Each row gives one of 6 crystals that contain nickel. The columns hold the degree of spin polarisation near the Fermi level, maximum atomic spin moment and density of states near the Fermi level, as calculated with optB88-vdW in SIESTA. All calculations start from structures that had been relaxed with PBEsol.

```
crystal	structure	degree of spin polarisation (%)	max. spin moment of an atom (μB)	DOS within 0.2 eV of the Fermi level (states/eV per atom)
FeCoNi	P3m1	64	2.452	1.24
CoNiCu	Imm2	74	1.560	1.19
CoNiPd2	Pmm2	74	1.874	1.05
CoNi2Cu2	I4/mmm	53	1.607	0.73
Fe2NiPt	Pmmm	45	2.731	0.61
Al4CoNiPd2	I4mm	7	0.340	0.52
```

FeCoNi has the highest density of states near the Fermi level in the table, at 1.24 states/eV per atom. Al4CoNiPd2 has the lowest, at 0.52 states/eV per atom. The degree of spin polarisation near the Fermi level and the density of states near the Fermi level tend to rise together. Some crystals do not follow this. CoNiPd2 has a higher degree of spin polarisation near the Fermi level than FeCoNi, at 74 % against 64 %. Yet its density of states near the Fermi level is lower, at 1.05 states/eV per atom against 1.24 states/eV per atom.